## Crystals that contain oxygen and their computed density and band gap

The table below covers 9 crystals that contain oxygen. For each one it gives the density and band gap as I computed them with LDA in SIESTA.

| crystal | density (g/cm³) | band gap (eV) |
|---|---|---|
| Sr4S3O (Pm-3m) | 4.00 | 1.97 |
| Ba4As2O (I4/mmm) | 5.45 | 0.64 |
| NiO (P4_2/mmc) | 6.67 | 0.00 |
| BaTl2O2 (R-3m) | 9.07 | 1.43 |
| Si3GeO8 (Cmmm) | 4.87 | 3.80 |
| ZnSbAsO (P4/nmm) | 6.98 | 0.00 |
| AlAgO2 (P6_3/mmc) | 6.47 | 1.67 |
| LiAlC2O6 (R-3) | 3.10 | 4.46 |
| NiO2 (fluorite) | 6.17 | 0.00 |

- BaTl2O2 has the highest density in the table at 9.07 g/cm³, and LiAlC2O6 has the lowest density at 3.10 g/cm³.
- The density and the band gap run against each other fairly well: a higher density mostly means a smaller band gap, with some exceptions.
- It doesn't hold for every pair. For BaTl2O2 I get a density of 9.07 g/cm³ and a band gap of 1.43 eV, for NiO2 a density of 6.17 g/cm³ and a band gap of 0.00 eV, so BaTl2O2 has the higher density but its band gap is larger.